**Point defects in crystals that contain lithium, substitution energy, distance to the site's neighbours and change in volume per atom**

The table below lists 10 point defects in crystals that contain lithium with their substitution energy, distance to the site's neighbours and change in volume per atom. All values were calculated with PBEsol in VASP 6.6.1.

| crystal | crystal structure | defect | substitution energy (eV) | mean distance to neighbours (Å) | change in volume (%) |
|---|---|---|---|---|---|
| LiNbO2 | P6_3/mmc | Mo-doped, cell of 32 atoms | 3.023 | 2.121 | -0.517 |
| LiMnO2 | Pmmn | Sn-doped, cell of 32 atoms | 1.971 | 2.035 | 3.073 |
| Li5GaTeN2 | P4/mmm | Sb-doped, cell of 36 atoms | 1.673 | 2.873 | -0.630 |
| KLiNb2O6 | C2 | Ti-doped, cell of 30 atoms | 1.292 | 1.945 | -1.683 |
| Li2Cr3TeO8 | R-3m | W-doped, cell of 28 atoms | 1.201 | 1.990 | 3.429 |
| Li2Si | R-3m | Zn-doped, cell of 24 atoms | 0.334 | 2.816 | -2.089 |
| Li2AlAg | F-43m | Zn-doped, cell of 32 atoms | 0.220 | 2.680 | -0.199 |
| Li11Mg | P-6m2 | Zn-doped, cell of 48 atoms | -0.141 | 2.966 | -1.998 |
| Li3Mg3Ag2 | Amm2 | In-doped, cell of 32 atoms | -0.307 | 2.967 | 0.647 |
| Li2MgSi | P-43m | P-doped, cell of 32 atoms | -0.644 | 2.960 | -0.362 |

Of all crystals here, Ti-doped KLiNb2O6 comes out with the smallest distance to the site's neighbours, 1.945 Å. At the other end is In-doped Li3Mg3Ag2, with 2.967 Å. On the whole, a higher substitution energy tends to come with a smaller distance to the site's neighbours.

An exception: Mo-doped LiNbO2 has a substitution energy of 3.023 eV and Ti-doped KLiNb2O6 one of 1.292 eV, so the substitution energy of Mo-doped LiNbO2 is higher. Even so, the distance to the site's neighbours of Mo-doped LiNbO2 (2.121 Å) is larger than that of Ti-doped KLiNb2O6 (1.945 Å). Among the entries, 4 crystals contain oxygen. Their distance to the site's neighbours averages 2.023 Å, and that of the other crystals 2.877 Å.

We treat neutral defects only, with energies for atoms exchanged with the pure elements.